Calculated mean nearest-neighbour distance, longitudinal speed of sound and minimum optical phonon frequency of crystals of space group Amm2

MACE 0.3.16 calculations with MACE-MPA-0 give the mean nearest-neighbour distance, longitudinal speed of sound and minimum optical phonon frequency listed here for 8 crystals of space group Amm2.

```
crystal      mean nearest-neighbour distance (Å)  longitudinal speed of sound (km/s)  min. optical phonon at Γ (cm⁻¹)
TaW2CN2                                     2.18                                6.22                           107.46
GaIn3SbAs3                                  2.65                                3.73                            37.55
Cu3AgAu2Sn2                                 2.80                                3.07                            33.28
TaRuW                                       2.69                                4.79                            57.57
ZrTa2NbSi8                                  2.53                                6.58                            92.50
Al3NiCuRu                                   2.48                                6.00                           103.49
CrW2As2C                                    2.34                                4.12                            52.97
Al4SbAs3                                    2.50                                5.41                            61.17
```

Crystals with a higher minimum optical phonon frequency mostly have a higher longitudinal speed of sound as well. The trend fails for TaW2CN2 against ZrTa2NbSi8. Minimum optical phonon frequency: 107.46 cm⁻¹ and 92.50 cm⁻¹. Longitudinal speed of sound: 6.22 km/s and 6.58 km/s. So TaW2CN2 has the higher minimum optical phonon frequency, yet its longitudinal speed of sound is lower.

Of all crystals here, ZrTa2NbSi8 has the highest longitudinal speed of sound and Cu3AgAu2Sn2 the lowest. Averaged over the 3 crystals that contain tantalum, the longitudinal speed of sound is 5.86 km/s. The remaining crystals average 4.47 km/s. Whether each of these crystals can be made is beyond what these calculations show. Some are known only on paper.